Reading a table of point defects in crystals that contain nitrogen: distance to the site's neighbours and substitution energy

For this exercise we take 20 point defects in crystals that contain nitrogen and tabulate their distance to the site's neighbours and substitution energy. Every value was calculated with SevenNet-0, using SevenNet 0.13.0.

```
crystal   crystal structure                                                              defect  mean distance to neighbours (Å)  substitution energy (eV)
Zr2TiN3              I4/mmm                                          Hf-doped, cell of 30 atoms                            2.226                     −0.33
Hf3Ti2N5               C2/m                                           O-doped, cell of 30 atoms                            2.279                     −1.12
HfTi2N3              I4/mmm                                           O-doped, cell of 30 atoms                            2.272                     −1.38
Sc3Al2N5               R-3m                                          Zn-doped, cell of 40 atoms                            2.208                      3.27
Zr3CN2                P-3m1                                          Sn-doped, cell of 24 atoms                            2.460                      4.85
AlGaB2N4               P3m1                                           C-doped, cell of 32 atoms                            1.604                      3.02
AlIn5N6                P3m1                                           C-doped, cell of 36 atoms                            2.179                      2.43
AlGaAsN                 R3m                                          Te-doped, cell of 28 atoms                            2.652                      0.33
YSc2AlN4               Pmmm                                           O-doped, cell of 32 atoms                            2.306                     −3.03
Si3N4                P6_3/m                                           S-doped, cell of 28 atoms                            2.123                      3.33
ScInN2                 R-3m  Ge-doped, −2% biaxial strain in the (0001) plane, cell of 28 atoms                            2.166                      0.92
Sc3InN4                Cmmm                                           O-doped, cell of 32 atoms                            2.311                     −2.64
Ge2SiN4              P2_1/m                                           O-doped, cell of 28 atoms                            1.889                     −1.33
Al2PN                  C222  S-doped, +0.8% biaxial strain in the (110) plane, cell of 32 atoms                            2.358                     −1.23
TaN                 WC type                                          Zr-doped, cell of 36 atoms                            2.281                     −0.69
CuBC4N4               P-43m                                          In-doped, cell of 40 atoms                            2.119                     −1.14
AlB2N3                 Imm2                                           O-doped, cell of 30 atoms                            1.785                     −2.24
Al5BP2N4               P3m1                                           S-doped, cell of 48 atoms                            2.012                     −0.01
Sn3N4                  P31c                                           O-doped, cell of 28 atoms                            2.124                     −2.98
TaNb3N4               P-6m2                                           F-doped, cell of 32 atoms                            2.502                     −0.68
```

The substitution energy does not follow the distance to the site's neighbours in any obvious way here. The highest substitution energy in the table belongs to Sn-doped Zr3CN2, at 4.85 eV, and the lowest to O-doped YSc2AlN4, at −3.03 eV. A near match in distance to the site's neighbours between Hf-doped Zr2TiN3 and Zn-doped Sc3Al2N5 (2.226 Å against 2.208 Å) does not carry over to the substitution energy, which is −0.33 eV for Hf-doped Zr2TiN3 and 3.27 eV for Zn-doped Sc3Al2N5. Defect energies here refer to neutral defects, with atoms exchanged with the pure elements.